The table lists the work function, maximum atomic spin moment and density of states near the Fermi level of 9 films with (110) faces, calculated with LDA in CP2K 2026.2. The geometries come from an earlier relaxation with PBE.

```
crystal	crystal structure	film	work function (eV)	max. spin moment of an atom (μB)	DOS within 0.2 eV of the Fermi level (states/eV per atom)
CoNiSi2(110)	Pmm2	8.7 Å	5.089	0.000	0.58
FeCo(110)	CsCl type	4.0 Å	4.488	2.959	0.82
TiCo2Sn(110)	Heusler	6.5 Å	4.564	0.497	0.70
MnNi(110)	P4/mmm	10.2 Å	4.366	4.048	0.66
Al2CoNi(110)	P4/mmm	4.1 Å	4.850	0.000	0.80
CrS2(110)	I-42d	9.0 Å	5.406	3.293	0.37
MnFeB8(110)	P2/m	7.5 Å	5.237	0.530	0.33
AlCoNi(110)	half-Heusler	3.9 Å	4.514	1.402	1.32
Al2CoAg(110)	P4/mmm	4.1 Å	4.709	0.627	0.71
```

Crystals with a higher density of states near the Fermi level mostly have a smaller work function. An exception: Al2CoNi(110), with a higher density of states near the Fermi level than MnNi(110) (0.80 states/eV per atom against 0.66 states/eV per atom), has a work function of 4.850 eV, which is larger than the 4.366 eV of MnNi(110). Highest value of density of states near the Fermi level: AlCoNi(110), 1.32 states/eV per atom. Lowest value: MnFeB8(110), 0.33 states/eV per atom. The 6 crystals that contain cobalt have a mean density of states near the Fermi level of 0.82 states/eV per atom. The others have a mean of 0.45 states/eV per atom.